Electron affinity, band gap and ionisation energy of single layers

The electron affinity, band gap and ionisation energy given here for 9 single layers are calculated values (PBEsol, GPAW). Prior to these calculations, the crystal structures were relaxed with PBE.

\begin{tabular}{lrrr}
\hline
crystal & electron affinity (eV) & band gap (eV) & ionisation energy (eV) \\
\hline
In2TeSe & 3.674 & 1.3 & 5.021 \\
Ge6Sn2Se5S3 & 3.793 & 1.0 & 4.815 \\
Cu2ReBr6 & 4.884 & 0.4 & 5.258 \\
SnSe2 & 5.149 & 0.8 & 5.930 \\
CdSnCl4 & 3.904 & 3.0 & 6.857 \\
Sc2Te3 & 4.760 & 0.6 & 5.362 \\
Zn3SiGe2Cl18 & 5.252 & 2.4 & 7.641 \\
SnPbCl4 & 4.468 & 2.4 & 6.848 \\
ScFeCl6 & 6.646 & 0.8 & 7.428 \\
\hline
\end{tabular}

In general, the electron affinity is larger where the ionisation energy is higher. Although the ionisation energy of CdSnCl4 (6.857 eV) is higher than that of Cu2ReBr6 (5.258 eV), the electron affinity of CdSnCl4 (3.904 eV) is smaller than that of Cu2ReBr6 (4.884 eV). ScFeCl6 has the largest electron affinity of all entries, 6.646 eV, while In2TeSe has the smallest electron affinity, 3.674 eV.